**A survey of density, density of states near the Fermi level and volume per atom in crystals of space group P3m1**

For 14 crystals of space group P3m1, we collect here the density, density of states near the Fermi level and volume per atom as calculated with LDA using SIESTA. Note on the columns: the mean atomic mass is derived from the formula, not from the calculations.

```
crystal    mean atomic mass (u)  density (g/cm³)  DOS within 0.2 eV of the Fermi level (states/eV per atom)  volume per atom (Å³)
Zn2BiBr                  104.91            5.913                                                      0.183                29.462
NbBiI                    142.93            8.869                                                      1.161                26.761
Ge6SnPb                   95.21            6.080                                                      0.251                26.005
HfTeSe                   128.35            8.304                                                      0.220                25.667
Ge7Pb                     89.45            6.030                                                      0.130                24.635
Pt3TeSe5                 123.08            9.985                                                      0.308                20.469
Ti2Se3S                   60.78            5.138                                                      0.290                19.643
TiWSe3S                   83.45            7.139                                                      0.235                19.410
NbMoSe2S2                 68.49            6.012                                                      0.473                18.916
NbReSe2S2                 83.53            7.511                                                      0.807                18.466
GaIn2SbN2                 74.86            6.821                                                      0.235                18.225
Si7C                      26.08            2.501                                                      0.101                17.313
Ga4AsPN2                  51.60            5.430                                                      0.068                15.780
ZrMoN                     67.06            8.192                                                      0.310                13.593
```

- There is a general trend for the volume per atom to be larger where the mean atomic mass is higher.
- NbReSe2S2 does not fit this tendency: its mean atomic mass is higher than that of Ti2Se3S (83.53 u against 60.78 u), yet its volume per atom is smaller (18.466 Å³ against 19.643 Å³).
- HfTeSe and Zn2BiBr also go against the tendency. With 128.35 u, HfTeSe has the higher mean atomic mass of the two (Zn2BiBr: 104.91 u), but its volume per atom of 25.667 Å³ is smaller than the 29.462 Å³ found for Zn2BiBr.

One should expect LDA to give slightly too small volumes, and correspondingly slightly too high densities.